For this exercise we calculated the distance to the site's neighbours and maximum gap near the Fermi level of 11 gallium-doped crystals with r2SCAN, using GPAW 26.7.0, and collected the results in the table.

| crystal | crystal structure | defect | mean distance to neighbours (Å) | max. gap near the Fermi level (eV) |
|---|---|---|---|---|
| Ru4Si3Ge | R3 | Ga-doped, cell of 32 atoms | 2.7387 | 0.2 |
| CdAs2 | I4_122 | Ga-doped, cell of 24 atoms | 2.6391 | 0.3 |
| SiGe5 | C2/m | Ga-doped, cell of 24 atoms | 2.4350 | 0.3 |
| GeTe | R3m | Ga-doped, cell of 32 atoms | 3.0285 | 0.3 |
| Si5Ge7 | P3m1 | Ga-doped, cell of 36 atoms | 2.4341 | 0.4 |
| Si5Ge6Sn | Pm | Ga-doped, cell of 24 atoms | 2.4388 | 0.5 |
| Si3Ge | P-4m2 | Ga-doped, cell of 32 atoms | 2.4039 | 0.5 |
| Si3Ge4Sn | P-43m | Ga-doped, cell of 32 atoms | 2.4219 | 0.6 |
| SiSn | zinc blende | Ga-doped, cell of 32 atoms | 2.4511 | 0.8 |
| ZrSiC2 | R3m | Ga-doped, cell of 28 atoms | 2.1602 | 1.3 |
| HfSiC2 | R3m | Ga-doped, cell of 28 atoms | 2.1553 | 1.6 |

In most cases, the crystal with the larger distance to the site's neighbours has the smaller maximum gap near the Fermi level. A counterexample is found in Ga-doped SiSn and Ga-doped Si5Ge7: 2.4511 Å against 2.4341 Å in distance to the site's neighbours, so Ga-doped SiSn has the larger distance to the site's neighbours, but 0.8 eV against 0.4 eV in maximum gap near the Fermi level, so its maximum gap near the Fermi level is larger. Split the table into the 7 crystals that contain germanium and the rest. The mean maximum gap near the Fermi level is 0.4 eV in the first group and 1.0 eV in the second.